The numbers below are calculated, not measured: effective hole mass and volume per atom for 17 crystals that contain strontium, obtained with r2SCAN in GPAW.

| crystal | structure | hole mass (mₑ) | volume per atom (Å³) |
|---|---|---|---|
| SrAl2P2 | P6_3/mmc | 0.23 | 22.861 |
| SrMgSe2 | P4/mmm | 0.38 | 26.406 |
| Sr2ZnAs2 | I4/mmm | 0.40 | 32.000 |
| SrCa3Zn2P4 | Amm2 | 0.44 | 26.985 |
| SrTi2PbO6 | P4/mmm | 0.50 | 12.113 |
| Sr4SeS3 | Pm-3m | 0.54 | 28.447 |
| Sr3Zr2PbO9 | P4/mmm | 0.59 | 14.456 |
| SrI2 | fluorite | 0.65 | 43.341 |
| SrLi4CS | P-6m2 | 0.74 | 17.820 |
| SrCaAsI | Pmm2 | 0.91 | 44.662 |
| SrHfAl2O6 | I-42m | 1.01 | 10.166 |
| Sr2SnPbO6 | Fm-3m | 1.09 | 14.157 |
| Na2SrPbS4 | I-42m | 1.32 | 26.075 |
| Sr2SnO4 | I4/mmm | 1.41 | 14.817 |
| Sr2ZrO4 | I4/mmm | 1.54 | 15.435 |
| SrLi2Ta2O7 | I4/mmm | 1.56 | 11.882 |
| SrTlI3 | Cmcm | 3.48 | 43.737 |

Effective hole mass and volume per atom don't seem to be connected in any obvious way here. The mean volume per atom is 43.913 Å³ for the 3 crystals that contain iodine and 19.544 Å³ for all the others. If you sort by volume per atom, SrCaAsI comes out on top with 44.662 Å³ and SrHfAl2O6 at the bottom with 10.166 Å³. These numbers do not show which of the crystals can be made. Some of them have so far only been described on paper.